# Table of volume per atom, density and formation energy for crystals of space group Amm2

Calculations with PBE in CP2K 2026.2 were carried out for 12 crystals of space group Amm2, and the resulting volume per atom, density and formation energy are collected below.

```
crystal,volume per atom (Å³),density (g/cm³),formation energy (eV/atom)
SrTi2SnO6,12.810,5.16,-2.6953
K3TaNb2O9,13.295,5.23,-2.5846
HfTiPb2O6,13.800,8.87,-2.4293
HfV3Si8,14.033,5.48,-0.3285
Sr2ZrHfO6,14.388,6.24,-3.3286
KSn2BiO6,14.525,6.65,-1.2942
Al2B2SbN3,14.656,3.39,-0.2010
Ti2TaNiPd2Ge3,15.428,9.16,-0.5378
CaTi2PbTeO5,17.717,5.16,-2.3033
In2B2SbN3,21.719,3.97,0.2541
Ga2B2SbN3,23.217,2.90,-0.0039
GaIn3As4,28.367,5.22,-0.2530
```

On the whole, the volume per atom is larger where the formation energy is higher, although the tendency is not strict. The tendency does not hold for HfV3Si8 compared with CaTi2PbTeO5. With formation energy values of −0.3285 eV/atom and −2.3033 eV/atom, their volumes per atom are 14.033 Å³ and 17.717 Å³, so the volume per atom of HfV3Si8 is smaller. If the table is divided, the 6 crystals that contain oxygen give a mean formation energy of −2.4392 eV/atom, and the others give −0.1784 eV/atom.

It is known that PBE usually gives slightly too large volumes and, as a result, slightly too low densities. Whether each of these crystals can actually be made is not established by such calculations, and some exist only on paper.